## Table of ionisation energy, band gap and electron affinity for films with (001) faces that contain tellurium

The ionisation energy, band gap and electron affinity of 9 films with (001) faces that contain tellurium were calculated with HSE06. The program was VASP. The results are in the table. The atomic positions and cells had already been relaxed with PBEsol.

```
crystal	crystal structure	film	ionisation energy (eV)	band gap (eV)	electron affinity (eV)
TeO2(001)	P4_32_12	7.4 Å	6.96	4.6	2.329
RhAsTe(001)	P2_13	15.4 Å	5.21	0.6	4.605
PbTe(001)	rock salt	12.9 Å	4.84	1.5	3.339
CaTe(001)	rock salt	9.4 Å	5.10	2.6	2.493
Os3Te2Se4(001)	–	9 Å, Te at the surface	5.01	0.8	4.235
RbHfAgTe3(001)	P2_1/m	10.0 Å	5.47	1.5	3.984
PdPtTe4(001)	P2_1/c	6.6 Å	5.19	0.6	4.638
Ag2Te(001)	P2_1/c	15.2 Å	4.51	0.3	4.184
HfTiTeO3(001)	–	7 Å, Te at the surface	5.37	1.1	4.265
```

The electron affinity ranges from 2.329 eV for TeO2(001) to 4.638 eV for PdPtTe4(001). Sort the crystals by electron affinity. The band gap then mostly falls. So a larger electron affinity tends to mean a smaller band gap. The trend fails for HfTiTeO3(001) and Ag2Te(001). Their electron affinity values are 4.265 eV and 4.184 eV. Their band gap values are 1.1 eV and 0.3 eV. The band gap of HfTiTeO3(001) is larger, although its electron affinity is larger.